**Computed values for crystals that contain cobalt: bulk modulus, volume per atom, Young's modulus and density**

The following table gives calculated values for 13 crystals that contain cobalt: the bulk modulus, volume per atom, Young's modulus and density, obtained with MACE-MPA-0 in MACE.

```
crystal      structure  bulk modulus (GPa)  volume per atom (Å³)  Young's modulus (GPa)  density (g/cm³)
Al5Co             P2/m               103.1                  14.6                     92             3.67
CoPd5C2             C2               140.4                  12.9                     94             9.87
CoNiRuSi6         P3m1               167.7                  13.8                     95             5.17
Al5Co           P4/mmm                98.5                  14.7                    101             3.64
V2MnCoSb2          R3m               150.0                  16.5                    109             7.71
Ta6Co7            R-3m               221.3                  13.8                    207            13.90
Co3Cu2            Immm               168.1                  11.4                    208             8.88
Fe2Co2NiPt        Amm2               184.3                  12.2                    212            10.94
Co3Cu             C2/m               183.9                  11.2                    228             8.91
AlFe2Co3         P-3m1               208.3                  11.7                    272             7.47
Ta4CoNi3Si4         Pm               247.0                  13.3                    300            11.13
Ta2Co3PtRu2       C2/m               263.3                  13.8                    314            14.03
CoNiRu            P3m1               228.1                  12.2                    316             9.93
```

With 14.03 g/cm³, the density of Ta2Co3PtRu2 is the highest in the table. The density of Al5Co (P4/mmm), 3.64 g/cm³, is the lowest. There is a general trend in the table. When the bulk modulus is higher, the density is in most cases higher as well. Compare AlFe2Co3 with CoPd5C2: the bulk modulus is higher for AlFe2Co3 (208.3 GPa) than for CoPd5C2 (140.4 GPa), while the density of AlFe2Co3 (7.47 g/cm³) is lower than that of CoPd5C2 (9.87 g/cm³). This is an exception to the tendency.